## Transverse speed of sound, shear modulus and elastic constant C12 of crystals that contain thallium

The table lists 6 crystals that contain thallium with their transverse speed of sound, shear modulus and elastic constant C12. All values were calculated with SevenNet-0 in SevenNet.

\begin{tabular}{lrrrr}
\hline
crystal & structure & transverse speed of sound (km/s) & shear modulus (GPa) & C12 (GPa) \\
\hline
YTlO3 & R32 & 2.2 & 36.9 & 114 \\
Tl2O3 & R-3c & 1.7 & 29.7 & 110 \\
Zr2TlC & P6\_3/mmc & 2.1 & 39.1 & 71 \\
Zr3Tl & Pm-3n & 1.3 & 14.1 & 65 \\
CsTlPb2F6 & R3 & 1.2 & 9.6 & 29 \\
TiTl2F6 & P-3m1 & 1.1 & 6.9 & 27 \\
\hline
\end{tabular}

The transverse speed of sound and the shear modulus tend to rise together. A higher transverse speed of sound usually comes with a higher shear modulus. Among the departures from this tendency is YTlO3. Its transverse speed of sound of 2.2 km/s exceeds the 2.1 km/s of Zr2TlC, whereas its shear modulus (36.9 GPa) is lower than the 39.1 GPa found for Zr2TlC. YTlO3 has the highest transverse speed of sound in the table, 2.2 km/s. TiTl2F6 has the lowest, 1.1 km/s.